# Distance to the site's neighbours, change in volume per atom and substitution energy of point defects in crystals that contain silicon

Listed below are 15 point defects in crystals that contain silicon with their distance to the site's neighbours, change in volume per atom and substitution energy, each worked out in SevenNet 0.13.0 with SevenNet-0+D3(BJ).

```
crystal,crystal structure,defect,mean distance to neighbours (Å),change in volume (%),substitution energy (eV)
CrSiTe3,R-3,"B-doped, cell of 30 atoms",2.1828,-2.1,0.56
SiSn,zinc blende,"Ga-doped, cell of 32 atoms",2.4339,-1.7,-0.20
ZrSiTe,P4/nmm,"P-doped, cell of 48 atoms",2.6073,-1.2,0.16
Si3Ge3N8,Pm,"O-doped, cell of 28 atoms",1.8372,0.2,-1.10
HfSiC2,P3m1,"Al-doped, cell of 32 atoms",2.0279,0.9,1.17
SiC,I-4m2,"Ga-doped, −1.2% biaxial strain in the (001) plane, cell of 32 atoms",1.9858,1.0,1.76
TiSi2O6,C2,"F-doped, cell of 36 atoms",1.8863,1.1,0.76
MgSiO3,C2/m,"N-doped, cell of 30 atoms",1.6917,1.4,5.48
Hf2SiGeO8,I-4,"In-doped, cell of 24 atoms",2.2882,2.1,8.08
Mg2Si2AsP3,C2,"Te-doped, cell of 32 atoms",2.6937,2.1,0.24
ScNbSi2O8,I-4m2,"Ga-doped, cell of 36 atoms",1.8077,2.3,4.65
Mg2SiSnN4,I-4,"Bi-doped, cell of 32 atoms",2.3023,3.4,3.77
Si2GeN4,Cc,"Bi-doped, cell of 28 atoms",2.1329,4.5,3.56
Si3N4,I-43d,"Ce-doped, cell of 28 atoms",2.1718,6.2,1.02
SiO2,I4_1/amd,"Ag-doped, cell of 30 atoms",2.0404,8.3,11.53
```

The substitution energy ranges from -1.10 eV for O-doped Si3Ge3N8 up to 11.53 eV for Ag-doped SiO2. If you sort the crystals by substitution energy, the change in volume per atom generally climbs along with it, if not at every single step. Not every crystal fits, though. N-doped MgSiO3 has a higher substitution energy than Ce-doped Si3N4 (5.48 eV against 1.02 eV), yet a smaller change in volume per atom (1.4 % against 6.2 %). Comparing Al-doped HfSiC2 with Te-doped Mg2Si2AsP3 gives a further exception. Although Al-doped HfSiC2 has the higher substitution energy of the two (1.17 eV versus 0.24 eV), its change in volume per atom is smaller: 0.9 % for Al-doped HfSiC2 and 2.1 % for Te-doped Mg2Si2AsP3. The 5 crystals that contain oxygen have a mean substitution energy of 6.10 eV. The others average 1.09 eV.

Each defect is neutral, and its energy assumes that atoms are exchanged with the pure elements.